Phosphorus-doped crystals, calculated distance to the site's neighbours, substitution energy and change in volume per atom

Below are 11 phosphorus-doped crystals with their distance to the site's neighbours, substitution energy and change in volume per atom. Each value was computed in the unnamed plane-wave code at the r2SCAN level.

```json
[
  {"crystal": "LiC2O2", "crystal structure": "C2/m", "defect": "P-doped, cell of 50 atoms", "mean distance to neighbours (Å)": 1.52, "substitution energy (eV)": 0.8, "change in volume (%)": 3.560},
  {"crystal": "Cu3AsS4", "crystal structure": "I-42m", "defect": "P-doped, cell of 32 atoms", "mean distance to neighbours (Å)": 2.10, "substitution energy (eV)": -0.6, "change in volume (%)": -1.280},
  {"crystal": "NbSi5C6", "crystal structure": "P3m1", "defect": "P-doped, cell of 48 atoms", "mean distance to neighbours (Å)": 2.16, "substitution energy (eV)": 1.8, "change in volume (%)": 2.448},
  {"crystal": "Cu2S", "crystal structure": "Cmcm", "defect": "P-doped, cell of 24 atoms", "mean distance to neighbours (Å)": 2.22, "substitution energy (eV)": 0.7, "change in volume (%)": -0.141},
  {"crystal": "PbO2", "crystal structure": "Pa-3", "defect": "P-doped, cell of 24 atoms", "mean distance to neighbours (Å)": 2.22, "substitution energy (eV)": 1.9, "change in volume (%)": 8.343},
  {"crystal": "ZnWO4", "crystal structure": "P2/c", "defect": "P-doped, cell of 24 atoms", "mean distance to neighbours (Å)": 2.25, "substitution energy (eV)": 6.2, "change in volume (%)": 17.905},
  {"crystal": "Cu2ZnSnS4", "crystal structure": "I-42m", "defect": "P-doped, cell of 32 atoms", "mean distance to neighbours (Å)": 2.27, "substitution energy (eV)": 2.0, "change in volume (%)": -1.851},
  {"crystal": "ZnS", "crystal structure": "R3m", "defect": "P-doped, cell of 40 atoms", "mean distance to neighbours (Å)": 2.32, "substitution energy (eV)": 2.6, "change in volume (%)": 0.118},
  {"crystal": "Si2GeC", "crystal structure": "P3m1", "defect": "P-doped, cell of 48 atoms", "mean distance to neighbours (Å)": 2.33, "substitution energy (eV)": -0.5, "change in volume (%)": 2.623},
  {"crystal": "CuInS2", "crystal structure": "P-4m2", "defect": "P-doped, cell of 32 atoms", "mean distance to neighbours (Å)": 2.35, "substitution energy (eV)": 1.3, "change in volume (%)": 0.153},
  {"crystal": "Zn3N2", "crystal structure": "Ia-3", "defect": "P-doped, cell of 40 atoms", "mean distance to neighbours (Å)": 2.37, "substitution energy (eV)": 0.0, "change in volume (%)": 3.416}
]
```

Plotted against the change in volume per atom, the substitution energy shows no clear pattern. Of all entries, P-doped ZnWO4 shows the largest change in volume per atom, 17.905 %. At the other end is P-doped Cu2ZnSnS4, with -1.851 %. Defect energies here are for neutral defects. Atoms are exchanged with the pure elements.